# Computed transverse speed of sound and mean nearest-neighbour distance, crystals of three elements

Below are transverse speed of sound and mean nearest-neighbour distance for 13 crystals of three elements. All values come from SevenNet-l3i5 calculations run in SevenNet.

```
crystal    structure  transverse speed of sound (km/s)  mean nearest-neighbour distance (Å)
NiPt3As8         R-3                              2.20                                 2.44
La4B2O5         C2/m                              2.68                                 1.90
Ga2In3As5       Imm2                              2.18                                 2.56
Al2CoNi           Cm                              3.30                                 2.45
SnPbTe2       P4/mmm                              1.76                                 3.24
Nb6InPt         Pm-3                              2.16                                 2.67
TiSiO4        Pmn2_1                              5.60                                 1.83
TiNbCo6        P-6m2                              2.50                                 2.50
Ta5NbFe7         R3m                              2.40                                 2.57
Mn6AlSi         Pm-3                              3.84                                 2.30
Mn2GaB2         Cmmm                              3.46                                 2.02
Pt2SiGe3       Pn-3m                              0.92                                 2.58
Ga2CdO4           Cc                              2.00                                 1.91
```

The highest transverse speed of sound belongs to TiSiO4 with 5.60 km/s, the lowest transverse speed of sound to Pt2SiGe3 with 0.92 km/s. Crystals with larger mean nearest-neighbour distances mostly have lower transverse speeds of sound. TiNbCo6 and Ga2CdO4 go against this. TiNbCo6 has the larger mean nearest-neighbour distance (2.50 Å against 1.91 Å), yet its transverse speed of sound, 2.50 km/s, is higher than that of Ga2CdO4, 2.00 km/s. The mean transverse speed of sound is 1.76 km/s among the 3 crystals that contain platinum and 2.97 km/s among the others.